The following 14 crystals of space group I-4m2 were calculated with PET-MAD-S 1.6 in UPET, and the table reports their volume per atom and minimum optical phonon frequency. The mean atomic mass column follows from the formula of each crystal and is included for reference.

```
crystal,volume per atom (Å³),min. optical phonon at Γ (cm⁻¹),mean atomic mass (u)
YSc2AlN4,11.62,-225,32.7
Y2GaInN4,13.01,-209,52.3
GeSb2S4,23.22,-196,63.5
GeSb2Te4,31.80,-118,118.1
ScGeSbTe4,30.81,-117,107.1
W4BSe,15.16,-109,137.5
Hf2TiTaN4,10.89,-74,80.2
YInMoSnS8,25.31,-71,56.2
Sc2GeTe4,29.53,-70,96.1
Zn2CdTe3,30.62,43,104.3
AlIn4As3P2,26.16,47,77.3
W2Ge3C5,12.33,60,64.6
Al2GaAs2P,22.09,88,50.8
Al2BAs2P,19.00,123,40.9
```

The minimum optical phonon frequency is highest for Al2BAs2P and lowest for YSc2AlN4, with values of 123 cm⁻¹ and -225 cm⁻¹ respectively. The mean atomic masses and minimum optical phonon frequencies listed here do not follow each other in any evident way.

GeSb2S4 and W2Ge3C5 have nearly the same mean atomic mass (63.5 u and 64.6 u) but clearly different minimum optical phonon frequencies (-196 cm⁻¹ and 60 cm⁻¹). For the 3 entries that contain phosphorus, the minimum optical phonon frequency averages 86 cm⁻¹. The corresponding mean for the other entries is -99 cm⁻¹.

By convention, imaginary phonon frequencies are reported in the table as negative numbers. A structure with such a frequency is not stable in its present form. Calculations of this type leave open whether all of these crystals can be made, and a number of them exist only on paper.